In the table, 9 films that contain zinc are listed together with their ionisation energy, electron affinity and band gap, obtained from PBEsol calculations performed in SIESTA. The crystal structures used here had previously been relaxed with PBE.

| crystal | crystal structure | film | ionisation energy (eV) | electron affinity (eV) | band gap (eV) |
|---|---|---|---|---|---|
| ZnWO4(001) | P2/c | 7.5 Å | 7.4 | 4.696 | 2.67 |
| Zn4CdSe5(100) | I-4m2 | 4.1 Å | 5.8 | 3.432 | 2.41 |
| ZnSiN2(11-20) | P3m1 | 10.7 Å | 5.0 | 4.058 | 0.99 |
| Ba2ZnMoO6(110) | Fm-3m | 5.8 Å | 5.0 | 2.862 | 2.17 |
| ZnSnN2(11-20) | R3m | 6.8 Å | 5.1 | 4.808 | 0.30 |
| MgZnO2(11-20) | R-3m | 7.6 Å | 4.6 | 3.923 | 0.70 |
| Sr2ZnWO6(010) | P2_1/c | 5.7 Å | 4.9 | 1.864 | 2.99 |
| ZnSnO3(100) | C2/m | 19.0 Å | 6.1 | 5.696 | 0.41 |
| Ba3ZnP2S(110) | P4/mmm | 9.9 Å | 2.8 | 2.167 | 0.64 |

The smallest electron affinity was calculated for Sr2ZnWO6(010), 1.864 eV, whereas ZnSnO3(100) reaches the largest electron affinity in the set, 5.696 eV. In general, the electron affinity is larger where the ionisation energy is higher. Compare Zn4CdSe5(100) and ZnSiN2(11-20): the ionisation energy is higher for Zn4CdSe5(100) (5.8 eV against 5.0 eV), whereas the electron affinity of Zn4CdSe5(100) is smaller (3.432 eV against 4.058 eV). This does not follow the tendency. A further exception is found for Ba2ZnMoO6(110) and MgZnO2(11-20): Ba2ZnMoO6(110) has the higher ionisation energy (5.0 eV against 4.6 eV), yet its electron affinity is smaller than that of MgZnO2(11-20) (2.862 eV against 3.923 eV). For Ba2ZnMoO6(110) and ZnSnN2(11-20), the ionisation energies agree closely (5.0 eV and 5.1 eV), while the electron affinity is 2.862 eV for the first and 4.808 eV for the second.